The table below lists the change in volume per atom, gap between filled and empty levels and maximum atomic spin moment of 10 point defects in crystals that contain niobium, all calculated with PBEsol in the unnamed plane-wave code.

```
crystal     crystal structure                      defect  change in volume (%)  gap between filled and empty levels (eV)  max. spin moment of an atom (μB)
LiNbO3                    R3c  Fe-doped, cell of 40 atoms                 0.100                                      0.00                             3.176
Lu2NbVO8                  I-4  Ti-doped, cell of 24 atoms                -4.085                                      0.00                             0.241
NbGaO4                   C2/m                      25% Zn                 0.915                                      0.04                             0.206
YNbO4                    C2/c                     12.5% N                 1.134                                      0.24                             0.505
Nb2Ag2N3F3                 C2                      25% Co                 0.572                                      0.33                             1.700
Y2TaNbO8                   P1   N-doped, cell of 24 atoms                 1.098                                      0.42                             0.467
LaNbO4                 I4_1/a  Re-doped, cell of 48 atoms                -0.026                                      0.53                             0.870
Ta3NbO10                 Amm2  As-doped, cell of 28 atoms                -0.582                                      0.76                             0.361
TaNbO5                   P2/m   P-doped, cell of 28 atoms                 2.678                                      0.78                             0.415
NbAlO4                   Pbcn   N-doped, cell of 48 atoms                 0.452                                      0.85                             0.547
```

Looking down the column, P-doped TaNbO5 has the largest change in volume per atom in the table (2.678 %), while Ti-doped Lu2NbVO8 has the smallest (-4.085 %). A first guess might be that change in volume per atom and gap between filled and empty levels go together, but in this table they show no clear relation.